# Volume per atom and maximum zone-centre phonon frequency without LO shift in crystals that contain yttrium

The volume per atom and maximum zone-centre phonon frequency without LO shift of 11 crystals that contain yttrium follow. They were calculated with MACE 0.3.16, using MACE-MPA-0. The mean atomic mass is taken directly from the formula. A calculated result says nothing about synthesis. Some of these crystals are known only on paper.

```
crystal   structure  volume per atom (Å³)  mean atomic mass (u)  max. phonon at Γ, no LO shift (cm⁻¹)
LaYTi2O6     P4/mmm                12.118                  42.0                                638.19
YScAl2O6        R32                10.031                  28.4                                748.93
LuYO3           R3c                14.212                  62.4                                585.82
LaYAl2O6      Fm-3m                10.709                  37.8                                793.31
Y2Ga3N5      I4/mmm                12.413                  45.7                                787.08
Y4BiSbS4     P4/mmm                27.495                  81.5                                311.20
Y3Ga2N5        R-3m                12.814                  47.6                                567.12
La2LuYO6     P2_1/c                15.063                  63.8                                589.91
YGa2N3        P-3m1                11.346                  45.1                                550.80
YAl6GaN8       C2/m                 9.582                  27.0                                804.73
NaYSe2         R-3m                26.278                  67.5                                212.55
```

Y4BiSbS4 has the largest volume per atom in the table, 27.495 Å³. YAl6GaN8 has the smallest volume per atom, 9.582 Å³. As a rule, the mean atomic mass is higher where the volume per atom is larger. The rule is not strict. Compare LaYTi2O6 and YGa2N3. The volume per atom of LaYTi2O6 is larger: 12.118 Å³ against 11.346 Å³. But its mean atomic mass is lower: 42.0 u against 45.1 u. The mean volume per atom is 10.107 Å³ for the 3 crystals that contain aluminium, and 16.467 Å³ for the rest.